What the table holds is the minimum optical phonon frequency, transverse speed of sound, elastic constant C11 and density of 15 crystals that contain molybdenum, and every value comes from an EAM calculation run in LAMMPS.

```
crystal	structure	min. optical phonon at Γ (cm⁻¹)	transverse speed of sound (km/s)	C11 (GPa)	density (g/cm³)
W6Mo	R-3	126.7	2.93	508	17.9
CoMo15	Pm-3m	145.4	3.40	414	10.1
CuPtMo6	Pm-3	104.9	3.01	407	11.0
TaWMo2	Heusler	160.3	2.81	397	14.2
TaMo2	P-3m1	124.5	2.86	384	12.7
Ta2Mo5	I4/mmm	74.1	2.90	373	12.3
TiPtMo2	P4_2/mmc	85.2	2.67	348	11.0
ZrMo2	cubic Laves	124.5	3.22	348	8.7
Ta2Mo	CdI2 type	96.8	2.42	341	14.8
Ta5Mo3	R32	80.2	2.40	320	14.3
TiTaMo	P3m1	104.6	2.59	277	10.5
Ti3Mo2	R-3m	172.5	3.19	257	6.6
Pd5Mo	P-62m	71.6	1.83	219	11.3
AlMo2	fluorite	207.3	2.18	204	6.5
Ag4Mo	I4/m	103.0	1.80	139	10.2
```

On the whole, transverse speed of sound and elastic constant C11 go up together, in the sense that crystals whose transverse speed of sound is higher mostly have a higher elastic constant C11. One exception is Ti3Mo2 against TaWMo2: Ti3Mo2 has the higher transverse speed of sound (3.19 km/s against 2.81 km/s), yet its elastic constant C11 is lower, 257 GPa against 397 GPa.